## Crystals that contain arsenic: formation energy and maximum zone-centre phonon frequency without LO shift

The table lists formation energy and maximum zone-centre phonon frequency without LO shift for 14 crystals that contain arsenic. We compute every value with PET-OMat-S, running UPET.

```
crystal,structure,formation energy (eV/atom),"max. phonon at Γ, no LO shift (cm⁻¹)"
Al5AsP3N,Cm,-0.62,626.1
TiAlAs,Fdd2,-0.54,359.6
Al5GaInAs7,Cm,-0.42,356.8
Ga4SbAs2P,Cm,-0.27,329.8
GaIn2As3,Imm2,-0.26,233.0
Al8Sb3As4N,P3m1,-0.24,691.6
Ga5SbAs2P4,Cm,-0.21,352.3
GaIn2As2N,Cm,-0.13,530.9
Zn3GaNi3As,Amm2,-0.10,244.0
B3AsN4,P-43m,0.04,804.7
CdPbAsP,Cc,0.06,271.8
In2BAsP2,I-4m2,0.09,568.9
Zn3Sn3As4,P-42m,0.11,162.3
Ga3As3N8,Pm,0.27,878.9
```

Of all these crystals, Al5AsP3N shows the lowest formation energy at -0.62 eV/atom, while Ga3As3N8 reaches 0.27 eV/atom, the highest formation energy here. If we plot formation energy against maximum zone-centre phonon frequency without LO shift for these crystals, we get no clear pattern. We get a mean formation energy of -0.46 eV/atom for the 4 crystals that contain aluminium and -0.04 eV/atom for all the others.